# Density, maximum zone-centre phonon frequency without LO shift and volume per atom for crystals that contain tungsten

The table below lists the density, maximum zone-centre phonon frequency without LO shift and volume per atom of 12 crystals that contain tungsten, calculated at the PET-MAD-S 1.6 level with UPET. The mean atomic mass is derived from the formula, not from the calculations.

| crystal | structure | density (g/cm³) | max. phonon at Γ, no LO shift (cm⁻¹) | mean atomic mass (u) | volume per atom (Å³) |
|---|---|---|---|---|---|
| WMo6 | C2/m | 11.37 | 215 | 108.51 | 15.85 |
| V3W5 | Im-3m | 14.84 | 271 | 134.00 | 14.99 |
| Ti2Al10W3Mo | P4mm | 6.90 | 384 | 63.31 | 15.23 |
| CuWPb2S6 | I4/m | 6.87 | 418 | 85.41 | 20.64 |
| NbWSi4 | F222 | 7.78 | 431 | 64.85 | 13.84 |
| W3MoSi7Ge | Cm | 9.38 | 437 | 76.39 | 13.53 |
| HfW3N4 | C2/m | 15.56 | 621 | 98.25 | 10.48 |
| TiWC | P3m1 | 10.84 | 671 | 81.24 | 12.45 |
| TaWMo2C4 | P-6m2 | 10.24 | 738 | 75.59 | 12.26 |
| CsW2C6 | Fd-3m | 5.11 | 937 | 63.63 | 20.69 |
| WO3 | P4/ncc | 7.07 | 1026 | 57.96 | 13.61 |
| HfWO5 | I4mm | 5.50 | 1035 | 63.19 | 19.09 |

The data suggest that the density is generally higher for crystals with a higher mean atomic mass. Compare CuWPb2S6 with NbWSi4: mean atomic mass 85.41 u against 64.85 u, density 6.87 g/cm³ against 7.78 g/cm³. Here the higher mean atomic mass comes with a lower density, contrary to the tendency. The lower density of CuWPb2S6 follows from the space its atoms occupy. Its volume per atom is 20.64 Å³, against 13.84 Å³ for NbWSi4, which outweighs the higher mean atomic mass. CsW2C6 and WO3 should be flagged as well. In spite of the higher mean atomic mass of CsW2C6 (63.63 u, compared with 57.96 u for WO3), the density of CsW2C6 is lower, at 5.11 g/cm³ against 7.07 g/cm³. Volume per atom accounts for the difference. At 20.69 Å³, the atoms of CsW2C6 take up more room than those of WO3 at 13.61 Å³, so CsW2C6 is less dense even with its heavier atoms. The highest density belongs to HfW3N4 (15.56 g/cm³) and the lowest to CsW2C6 (5.11 g/cm³).